Computed density of states near the Fermi level and distance to the site's neighbours, point defects in crystals that contain tellurium

Listed below are 8 point defects in crystals that contain tellurium with their density of states near the Fermi level and distance to the site's neighbours. All values were calculated with rev-vdW-DF2, using VASP 6.6.1.

| crystal | crystal structure | defect | DOS within 0.4 eV of the Fermi level (states/eV per atom) | mean distance to neighbours (Å) |
|---|---|---|---|---|
| NiTe2 | C2/m | Co-doped, −0.75% biaxial strain in the (10-10) plane, cell of 24 atoms | 0.5 | 2.54 |
| NbWTe2Se2 | P3m1 | 16.7% V | 0.4 | 2.63 |
| Pt3TeSe5 | P3m1 | Bi-doped, cell of 36 atoms | 0.3 | 2.85 |
| TiPtTe2Se2 | P-3m1 | Rh-doped, cell of 24 atoms | 0.6 | 2.63 |
| TiMoTe2S2 | P3m1 | In-doped, cell of 24 atoms | 0.4 | 2.53 |
| HfVTe4 | P2/m | Nb-doped, cell of 24 atoms | 0.6 | 2.82 |
| GaGe2SbTe5 | P3m1 | 20% P | 0.4 | 2.77 |
| NbWTe3S | P3m1 | Sb-doped, cell of 24 atoms | 0.5 | 2.91 |

Knowing the density of states near the Fermi level of a crystal in this table says little about its distance to the site's neighbours. Of the crystals listed, Sb-doped NbWTe3S has the largest distance to the site's neighbours (2.91 Å). The smallest belongs to In-doped TiMoTe2S2 (2.53 Å).